The table below lists the lattice parameter a and band gap of 8 crystals of space group P6_3/mmc that contain oxygen, calculated with optB88-vdW in SIESTA 5.4.2. The mean atomic mass needs no calculation, since the formula alone fixes it.

```
crystal  mean atomic mass (u)  a (Å)  band gap (eV)
TaO2                    70.98   2.97            0.0
LiScO2                  20.97   3.21            3.8
YAgO2                   57.19   3.51            2.5
CuScO2                  35.12   3.22            2.5
NaNbO2                  36.97   2.98            1.5
SrO                     51.81   4.28            2.6
WO2                     71.95   2.84            1.0
NbO2                    41.63   2.98            0.0
```

The lattice parameter a mostly rises along with the band gap. LiScO2 does not fit this tendency. Its band gap is larger than that of YAgO2 (3.8 eV against 2.5 eV), yet its lattice parameter a is smaller (3.21 Å against 3.51 Å).